Computed band gaps of selected crystals that contain yttrium

The table lists the band gaps of 9 crystals that contain yttrium, calculated with HSE03 in the unnamed code. The crystal structures were relaxed beforehand with PBEsol. Mean atomic mass is taken from the formula, not from the calculations.

| crystal | structure | mean atomic mass (u) | band gap (eV) |
|---|---|---|---|
| Y2ScInF12 | I-42m | 35.35 | 7.565 |
| YInF6 | P4/mmm | 39.71 | 6.527 |
| Y2Si2O7 | C2/m | 31.45 | 6.390 |
| Y2AgAuO4 | P-6m2 | 68.33 | 3.397 |
| Cs2YInBr6 | Fm-3m | 94.90 | 3.273 |
| YSc2InN4 | I-4m2 | 43.71 | 1.571 |
| Y4AlGaAs6 | P3m1 | 75.16 | 1.031 |
| YTlAgAuO4 | P3m1 | 82.77 | 0.000 |
| YTlAgAuO4 | P-6m2 | 82.77 | 0.000 |

Where the mean atomic mass is higher, the band gap is usually smaller. One case against the trend: for Cs2YInBr6 the mean atomic mass is 94.90 u and the band gap is 3.273 eV, for Y4AlGaAs6 the mean atomic mass is 75.16 u and the band gap is 1.031 eV. The higher mean atomic mass here comes with the larger band gap. Mean band gap: 1.132 eV for the 3 crystals that contain gold, 4.393 eV for the rest.